The table lists the mean nearest-neighbour distance, band gap and effective hole mass of 11 crystals that contain scandium. All values were calculated with r2SCAN in VASP.

```
crystal     structure  mean nearest-neighbour distance (Å)  band gap (eV)  hole mass (mₑ)
ScTaO4             Pc                                1.996          3.458             3.2
ScInSi2O7          C2                                1.714          4.288             2.5
ScTlAg2S4         I-4                                2.495          1.162             1.9
Sc2Al3B3N8         Pm                                1.720          2.540             1.4
Sc2C3N6          C2/m                                1.398          2.061             1.2
ScAlIn2N4        R-3m                                2.211          2.191             0.6
Sc2Al2GaN5       C2/m                                2.083          1.633             0.5
ScAgS2           P3m1                                2.510          1.832             0.5
Sc2BeP2S        P-6m2                                2.310          0.728             0.4
ScIn3Bi2N6         C2                                2.311          0.710             0.3
ScTlSe2          R-3m                                2.872          0.920             0.3
```

In most pairs of crystals, the one with the larger band gap has the smaller mean nearest-neighbour distance. Compare ScTaO4 with Sc2C3N6. With 3.458 eV against 2.061 eV, ScTaO4 has the larger band gap. Its mean nearest-neighbour distance, however, is larger, at 1.996 Å against 1.398 Å.